This entry lists 14 crystals that contain barium together with their minimum direct gaps, which I obtained from LDA calculations in GPAW 26.7.0. The crystal structures were relaxed beforehand with PBEsol, not with the method used here. I did not calculate the mean atomic mass. It comes from the chemical formula alone.

```
crystal	minimum direct gap (eV)	mean atomic mass (u)
Ba2TaBiSe6 (Fm-3m)	0.5	113.84
BaPbO3 (P6_3/mmc)	1.1	78.51
BaCl2 (Pnma)	4.8	69.41
Ba2ZrPbO6 (I4/m)	2.2	66.91
BaZr2PbO6 (I4mm)	3.3	62.30
Ba2ZnWO6 (Fm-3m)	3.1	61.99
Ba2HfTiO6 (P4mm)	2.5	59.70
Ba2SrSeO6 (R-3)	2.6	53.72
BaTi2PbO6 (I4mm)	2.0	53.63
Ba2ZrGeO6 (Fm-3m)	3.9	53.45
Ba2ZrTiO6 (Fm-3m)	2.3	50.97
BaCaCu4O4 (I-4m2)	1.7	49.56
Ba2GePbF12 (C2/m)	3.2	48.90
BaSrTi2O6 (Pm)	2.3	41.67
```

Knowing the minimum direct gap of a crystal in this table tells me little about its mean atomic mass. The minimum direct gap ranges from 0.5 eV for Ba2TaBiSe6 to 4.8 eV for BaCl2.